# A look at the lattice parameter b and lattice parameter a of crystals of space group Pnma that contain palladium

For this comparison I took 9 crystals of space group Pnma that contain palladium and calculated their lattice parameter b and lattice parameter a with PET-OMat-S, using UPET 0.3.1.

| crystal | b (Å) | a (Å) |
|---|---|---|
| ZnPd2 | 4.19 | 5.4015 |
| MnPd2 | 4.13 | 5.4503 |
| GaPd2 | 4.10 | 5.5822 |
| PdSi | 3.46 | 5.6396 |
| InPd2 | 4.26 | 5.7207 |
| PdGe | 3.58 | 5.8526 |
| Pd2Ge | 3.90 | 6.2321 |
| PdSn | 3.90 | 6.3680 |
| ThPd | 4.60 | 7.2971 |

Here the lattice parameter b and the lattice parameter a appear to go their own ways.